For this exercise, 13 crystals that contain germanium were calculated with r2SCAN in the unnamed plane-wave code, and the table gives their volume per atom, formation energy and density. The mean atomic mass in the table is simply derived from the formula of each crystal.

| crystal | structure | volume per atom (Å³) | formation energy (eV/atom) | density (g/cm³) | mean atomic mass (u) |
|---|---|---|---|---|---|
| Si3Ge | C2 | 18.917 | 0.19 | 3.443 | 39.2 |
| Si5Ge5Pb2 | P3m1 | 24.244 | 0.18 | 5.239 | 76.5 |
| Zn2Ge | antifluorite | 17.659 | 0.08 | 6.375 | 67.8 |
| SiGe2Sn | Pm | 24.829 | 0.07 | 4.883 | 73.0 |
| Cd2Ge2Te3Se | Pmmm | 26.288 | −0.22 | 6.568 | 104.0 |
| TiGe2 | Immm | 15.976 | −0.23 | 6.691 | 64.4 |
| FeCu2GeSe4 | I-42m | 21.635 | −0.33 | 5.483 | 71.4 |
| Ru2SiGe | P2_1 | 13.665 | −0.45 | 9.200 | 75.7 |
| PtGe | Pnma | 16.423 | −0.47 | 13.534 | 133.9 |
| CaNiGe | P4/nmm | 19.085 | −0.56 | 4.971 | 57.1 |
| HfGeSe4 | I4_1/a | 22.830 | −0.70 | 6.873 | 94.5 |
| Ti3Ni3SiGe2 | P-6 | 13.469 | −0.72 | 6.754 | 54.8 |
| ScAuGe | P6_3mc | 18.652 | −0.80 | 9.334 | 104.9 |

Of the crystals in the table, Si3Ge has the highest formation energy, 0.19 eV/atom, and ScAuGe the lowest, −0.80 eV/atom. Crystals with a higher density mostly have a lower formation energy. Check Cd2Ge2Te3Se and CaNiGe for yourself. Cd2Ge2Te3Se has the higher density (6.568 g/cm³, against 4.971 g/cm³ for CaNiGe), yet its formation energy (−0.22 eV/atom) is higher than that of CaNiGe (−0.56 eV/atom). We see the same departure from the trend for PtGe and Ti3Ni3SiGe2. Although PtGe has a higher density than Ti3Ni3SiGe2 (13.534 g/cm³ versus 6.754 g/cm³), its formation energy (−0.47 eV/atom) is higher than that of Ti3Ni3SiGe2 (−0.72 eV/atom). The density is 4.883 g/cm³ for SiGe2Sn and 4.971 g/cm³ for CaNiGe, nearly the same. The formation energy, however, is 0.07 eV/atom for the first and −0.56 eV/atom for the second.